Table of elastic constant C44 and bulk modulus for crystals of space group I4/mmm

This page collects the calculated elastic constant C44 and bulk modulus of 18 crystals of space group I4/mmm, obtained with PET-OMAD-S in UPET 0.3.1.

```
crystal     C44 (GPa)  bulk modulus (GPa)
TiTa2Nb2N5      99.44                 302
HfTa2Nb2N5      85.53                 295
Hf2TiN3        119.67                 263
NbW2            89.86                 242
WSi2           168.10                 214
YSc2N3         142.97                 182
YIn2BN4         40.82                 140
ZrBe12         108.25                 119
Ti2Ag           65.85                 104
CaNi2As2        35.08                  93
AgAuSn          24.65                  92
Zn3Te2Se        24.76                  69
Sn4PbS5         11.15                  60
Ge3Te2S         19.38                  54
Ca2CdH6          2.31                  47
Sr2HgH6         22.45                  39
Na2Mg5Sn3       10.77                  27
NaLi2Ga2        14.06                  24
```

- The bulk modulus ranges from 24 GPa for NaLi2Ga2 to 302 GPa for TiTa2Nb2N5.
- Where the bulk modulus is higher, the elastic constant C44 is usually higher too.
- Compare TiTa2Nb2N5 and WSi2: the bulk modulus of TiTa2Nb2N5 is higher (302 GPa against 214 GPa), but its elastic constant C44 is lower (99.44 GPa against 168.10 GPa).
- Averaged over the 3 crystals that contain niobium, the bulk modulus is 280 GPa. For the others it is 102 GPa.